Using LDA as implemented in VASP 6.6.1, we computed the band gap and lattice parameter a of 9 crystals of space group Imm2 that contain selenium. The table below summarizes these values.

\begin{tabular}{lrr}
\hline
crystal & band gap (eV) & a (Å) \\
\hline
GeBi2Te2Se2 & 0.000 & 5.877 \\
ZnCdHgSe3 & 0.000 & 4.149 \\
Sc2GeTe2Se2 & 0.152 & 5.554 \\
Li2Bi2Se3S & 0.417 & 5.615 \\
Cd4PbSe5 & 1.209 & 4.292 \\
Mg2Zn3Te4Se & 1.353 & 4.272 \\
Mg4PbSe5 & 1.393 & 4.203 \\
Zn3Be2Te4Se & 1.545 & 4.057 \\
MgZn2Se3 & 1.633 & 4.006 \\
\hline
\end{tabular}

There is a broad tendency for the lattice parameter a to be smaller in crystals whose band gap is larger. The trend does not hold for Cd4PbSe5 and ZnCdHgSe3. Although the band gap of Cd4PbSe5, 1.209 eV, is larger than that of ZnCdHgSe3, 0.000 eV, its lattice parameter a is larger, at 4.292 Å against 4.149 Å.